The table holds calculated band gaps. It covers 9 crystals that contain aluminium. The method is revPBE, and the program is SIESTA 5.4.2. The structures used here come from an earlier relaxation with PBEsol. The mean atomic mass follows directly from the formula of each crystal.

```
crystal,structure,band gap (eV),mean atomic mass (u)
Sc2AlN3,Cm,1.4,26.5
AlFeCoNi,I4/mmm,0.0,50.1
Ta3AlRu8,R3m,0.0,114.9
AlGa4InN6,Cm,1.7,42.1
Sc3Al2N5,I4/mmm,0.3,25.9
YAlO3,I4/mcm,3.8,32.8
Al5CoW2,P4/mmm,0.0,70.2
Nb4AlC3,P6_3/mmc,0.0,54.3
InAlN2,P3m1,0.9,42.5
```

A higher mean atomic mass tends to go with a smaller band gap. Compare AlGa4InN6 with Sc3Al2N5. The mean atomic mass of AlGa4InN6, 42.1 u, is higher than the 25.9 u of Sc3Al2N5. The band gap of AlGa4InN6, 1.7 eV, is larger than the 0.3 eV of Sc3Al2N5. This goes against the tendency.